## Results for crystals of space group I-42m: mean nearest-neighbour distance and band gap

Calculations with PBE in GPAW gave the mean nearest-neighbour distance and band gap of the 9 crystals of space group I-42m listed here.

```
crystal     mean nearest-neighbour distance (Å)  band gap (eV)
Au3AsSe4                                 2.5593           0.00
Cu2HgSnSe4                               2.5035           0.00
ZrAu4S4                                  2.5255           0.00
Mg4SnPbP4                                2.7056           0.00
GaHgSe2                                  2.6278           0.22
ZnIn2Se4                                 2.5365           0.84
YScAl2O6                                 1.9552           3.01
CaZr2PbO6                                2.1934           3.30
LaLuAl2O6                                2.0105           3.87
```

Band gap and mean nearest-neighbour distance tended to move in opposite directions: where the band gap was larger, the mean nearest-neighbour distance was mostly smaller. GaHgSe2 and Cu2HgSnSe4 did not follow this tendency. GaHgSe2 had the larger band gap of the two (0.22 eV against 0.00 eV), but its mean nearest-neighbour distance of 2.6278 Å was larger than the 2.5035 Å of Cu2HgSnSe4. Mg4SnPbP4 had the largest mean nearest-neighbour distance in the table (2.7056 Å), and YScAl2O6 had the smallest mean nearest-neighbour distance (1.9552 Å).